### Crystals of space group R3m: minimum direct gaps

The table lists the minimum direct gaps of 8 crystals of space group R3m, calculated with MS2 in GPAW 26.7.0. Before these calculations, rev-vdW-DF2 relaxes the crystal structures. The mean atomic mass does not come from the calculations. It follows from the formula.

| crystal | mean atomic mass (u) | minimum direct gap (eV) |
|---|---|---|
| BN | 12.4 | 5.18 |
| AlGaO3 | 28.9 | 2.16 |
| WO2 | 71.9 | 1.60 |
| ZnSnSeS | 73.8 | 1.20 |
| WS2 | 82.7 | 1.93 |
| SiPbSbAs | 108.0 | 1.15 |
| WSe2 | 113.9 | 1.65 |
| WTe2 | 146.3 | 1.12 |

The table shows a tendency for the mean atomic mass to decrease as the minimum direct gap increases. WS2 and WO2 go against this tendency: WS2 has the larger minimum direct gap (1.93 eV against 1.60 eV), yet its mean atomic mass is higher (82.7 u against 71.9 u). Along WO2 1.60 eV, WS2 1.93 eV, WSe2 1.65 eV, WTe2 1.12 eV, where only one element moves down its group, the minimum direct gap goes up and down. WTe2 shows the smallest minimum direct gap, 1.12 eV, and BN the largest, 5.18 eV.